# Properties of crystals that contain tantalum: formation energy and mean nearest-neighbour distance

In the following table, 9 crystals that contain tantalum are compared by their formation energy and mean nearest-neighbour distance, as calculated with SevenNet-0 in SevenNet. The chemical formula fixes the mean atomic mass, so this quantity requires no calculation.

| crystal | mean atomic mass (u) | formation energy (eV/atom) | mean nearest-neighbour distance (Å) |
|---|---|---|---|
| TaWMo2 (Cmm2) | 139 | -0.139 | 2.6960 |
| SrLi2TaNbO7 (P4/mmm) | 41 | -2.740 | 2.0580 |
| TaCo2N3 (C2/m) | 57 | -0.158 | 1.9801 |
| KLiTaNbO6 (R3) | 42 | -2.561 | 2.0107 |
| KNaTa2O6 (P4/mmm) | 52 | -2.688 | 2.1623 |
| CsTaS3 (P6_3mc) | 82 | -1.149 | 2.6238 |
| TaW2MoN4 (P3m1) | 88 | -0.467 | 2.1872 |
| TaW (Cmmm) | 182 | -0.155 | 2.7983 |
| CsTaSe3 (P6_3mc) | 110 | -1.005 | 2.7569 |

In most cases, a crystal with a higher mean atomic mass than another also has the larger mean nearest-neighbour distance of the two. Against this tendency, the mean nearest-neighbour distance of TaCo2N3 is smaller than that of SrLi2TaNbO7, 1.9801 Å as opposed to 2.0580 Å, even though TaCo2N3 has the higher mean atomic mass of the two (57 u as opposed to 41 u). Values of the mean nearest-neighbour distance extend from 2.7983 Å in the case of TaW to 1.9801 Å in the case of TaCo2N3.